# Results for crystals of space group P4/mmm: elastic constant C33, mean nearest-neighbour distance and minimum optical phonon frequency

Each row of the table is one of 10 crystals of space group P4/mmm. The columns give the elastic constant C33, mean nearest-neighbour distance and minimum optical phonon frequency. All entries were obtained with SevenNet-0 in SevenNet.

| crystal | C33 (GPa) | mean nearest-neighbour distance (Å) | min. optical phonon at Γ (cm⁻¹) |
|---|---|---|---|
| Mg6ZnSn | 54.2 | 3.06 | 55.60 |
| HfNbRu2Mo4 | 244.0 | 2.75 | 20.77 |
| TiNbCo6 | 224.0 | 2.55 | 121.08 |
| TiZn2Co | 163.6 | 2.54 | 162.74 |
| MnFeNi6 | 221.1 | 2.51 | 129.11 |
| Ba3TaSn2O9 | 191.0 | 2.24 | 61.63 |
| TiCdSO2 | 192.5 | 2.19 | -221.28 |
| Sr2TiNbO6 | 287.8 | 2.17 | 77.76 |
| LaYNi2O6 | 316.7 | 2.06 | -132.47 |
| HfV3N4 | 503.1 | 2.03 | -216.17 |

The highest elastic constant C33 in the table belongs to HfV3N4, with 503.1 GPa. The lowest belongs to Mg6ZnSn, with 54.2 GPa. The mean nearest-neighbour distance and the elastic constant C33 tend to move in opposite directions. This holds for most entries.

Compare HfNbRu2Mo4 with Ba3TaSn2O9. HfNbRu2Mo4 has the larger mean nearest-neighbour distance of the two, 2.75 Å against 2.24 Å. Its elastic constant C33 is still higher, 244.0 GPa against 191.0 GPa. This pair is an exception. A further counterexample is TiNbCo6 compared with TiCdSO2. The mean nearest-neighbour distance of TiNbCo6 is 2.55 Å. The mean nearest-neighbour distance of TiCdSO2 is 2.19 Å. Even so, the elastic constant C33 of TiNbCo6 is higher: 224.0 GPa for TiNbCo6 against 192.5 GPa for TiCdSO2. In the table, a minus sign marks a frequency as imaginary. Any imaginary frequency means the structure is not stable as given.